This table covers 11 crystals of three elements. It shows maximum zone-centre phonon frequency without LO shift and mean nearest-neighbour distance. Each value is an AM05 result from SIESTA.

<table>
<tr><th>crystal</th><th>max. phonon at Γ, no LO shift (cm⁻¹)</th><th>mean nearest-neighbour distance (Å)</th></tr>
<tr><td>Li2CS3 (P6_3/mcm)</td><td>902</td><td>2.0354</td></tr>
<tr><td>CoAsO3 (P4mm)</td><td>684</td><td>1.8893</td></tr>
<tr><td>Ga2SeO2 (I4/mmm)</td><td>643</td><td>2.2166</td></tr>
<tr><td>YSc2N3 (I4/mmm)</td><td>590</td><td>2.2144</td></tr>
<tr><td>MgHg2O3 (Cmc2_1)</td><td>572</td><td>2.0544</td></tr>
<tr><td>GaCd3N (Pm-3m)</td><td>378</td><td>2.4713</td></tr>
<tr><td>MgSiSb2 (P3m1)</td><td>352</td><td>2.6259</td></tr>
<tr><td>Li2HgBi (F-43m)</td><td>267</td><td>3.0554</td></tr>
<tr><td>Hg2TeSe (P3m1)</td><td>162</td><td>2.7388</td></tr>
<tr><td>YInAu2 (Heusler)</td><td>157</td><td>2.9779</td></tr>
<tr><td>Sn3Te2Se (P-3m1)</td><td>144</td><td>3.0937</td></tr>
</table>

Look at mean nearest-neighbour distance and maximum zone-centre phonon frequency without LO shift side by side. A larger mean nearest-neighbour distance usually comes with a lower maximum zone-centre phonon frequency without LO shift. Ga2SeO2 goes against this. Its mean nearest-neighbour distance is larger than that of MgHg2O3, 2.2166 Å against 2.0544 Å. Yet its maximum zone-centre phonon frequency without LO shift is higher: 643 cm⁻¹ against 572 cm⁻¹. Li2CS3 and MgHg2O3 have nearly the same mean nearest-neighbour distance, 2.0354 Å and 2.0544 Å. Their maximum zone-centre phonon frequency without LO shift differs clearly: 902 cm⁻¹ against 572 cm⁻¹.